# Band gaps across crystals of space group Pmm2

The table lists band gaps for 6 crystals of space group Pmm2, calculated with RPBE+D3 in GPAW. Structural relaxation preceded these calculations and was done with PBE. Mean atomic masses are taken from the formulas, not from the calculations.

| crystal | mean atomic mass (u) | band gap (eV) |
|---|---|---|
| Al3GaAs2P2 | 45.3 | 1.4 |
| Al3BAs2P2 | 37.9 | 0.8 |
| MgHgTeSe | 107.9 | 0.6 |
| Ga3InSb4 | 101.4 | 0.0 |
| ZnHgTeSe | 118.1 | 0.0 |
| CdHgTeSe | 129.9 | 0.0 |

Where the mean atomic mass is higher, the band gap is mostly smaller. Al3GaAs2P2 departs from this. Its mean atomic mass is higher than that of Al3BAs2P2 (45.3 u against 37.9 u), yet its band gap is larger (1.4 eV against 0.8 eV). Separating the 3 crystals that contain selenium gives a mean band gap of 0.2 eV for them and 0.7 eV for the rest. The calculations do not establish that these crystals can all be made. Some have never existed outside of paper.